This table gives calculated values, not measured ones: the Debye temperature, Poisson's ratio and elastic constant C44 of 8 crystals of two elements, obtained with MACE-MPA-0 in MACE.

| crystal | structure | elastic Debye temperature (K) | Poisson's ratio | C44 (GPa) |
|---|---|---|---|---|
| Ti3N2 | R-3m | 573.4 | 0.333 | 31.0 |
| LaN | rock salt | 376.7 | 0.287 | 68.6 |
| SiGe11 | P3m1 | 342.9 | 0.258 | 38.2 |
| PtIr9 | P-6m2 | 339.7 | 0.335 | 90.5 |
| Al2Ru | antifluorite | 327.7 | 0.382 | 44.8 |
| CoAg | P4/nmm | 280.1 | 0.337 | 50.7 |
| KBi2 | cubic Laves | 110.5 | 0.355 | 8.7 |
| Ga3Ag2 | P-3m1 | 104.1 | 0.459 | 4.1 |

Crystals with a higher Debye temperature mostly have a lower Poisson's ratio. Counter to this tendency, the Poisson's ratio of Ti3N2 (0.333) is higher than that of SiGe11 (0.258), even though the Debye temperature of Ti3N2 is higher (573.4 K vs 342.9 K). Of all entries, Ga3Ag2 reaches the highest Poisson's ratio (0.459), while SiGe11 shows the lowest (0.258).